**Computed maximum atomic spin moment, density of states near the Fermi level and substitution energy across point defects in crystals that contain lithium**

Below are 10 point defects in crystals that contain lithium with their maximum atomic spin moment, density of states near the Fermi level and substitution energy. Each value was computed in VASP at the PBEsol level.

```
crystal     crystal structure                      defect  max. spin moment of an atom (μB)  DOS within 0.4 eV of the Fermi level (states/eV per atom)  substitution energy (eV)
LiYCu4                  F-43m  Fe-doped, cell of 24 atoms                             2.066                                                      0.582                     0.786
LiCo2                P6_3/mmc  Fe-doped, cell of 36 atoms                             2.446                                                      1.001                     0.022
LiIr                  WC type  Co-doped, cell of 36 atoms                             1.253                                                      0.621                     0.689
LiMg6MnO8              P4/mmm  Cl-doped, cell of 32 atoms                             4.049                                                      0.075                     4.855
Li5Al4                  P-3m1  Fe-doped, cell of 36 atoms                             1.996                                                      0.271                     1.057
Li4FeCuCl8               C2/m  Zn-doped, cell of 28 atoms                             3.557                                                      0.304                     1.716
LiCo2O4                  Imma  Na-doped, cell of 28 atoms                             2.496                                                      0.601                     1.452
LiInAg2               Heusler  Mn-doped, cell of 32 atoms                             3.896                                                      0.322                     1.418
Li3LaMn2               P6/mmm   Y-doped, cell of 36 atoms                             3.453                                                      0.819                     0.105
LiFeP                  P4/nmm  Mn-doped, cell of 24 atoms                             1.370                                                      0.553                     0.331
```

The substitution energy spans from 0.022 eV for Fe-doped LiCo2 to 4.855 eV for Cl-doped LiMg6MnO8. A higher substitution energy usually goes with a lower density of states near the Fermi level in this table. Compare Na-doped LiCo2O4 and Fe-doped Li5Al4. Na-doped LiCo2O4 has the higher substitution energy, 1.452 eV against 1.057 eV. Its density of states near the Fermi level, 0.601 states/eV per atom, is still higher than the 0.271 states/eV per atom of Fe-doped Li5Al4. Each defect is neutral. Its energy counts atoms as exchanged with the pure elements.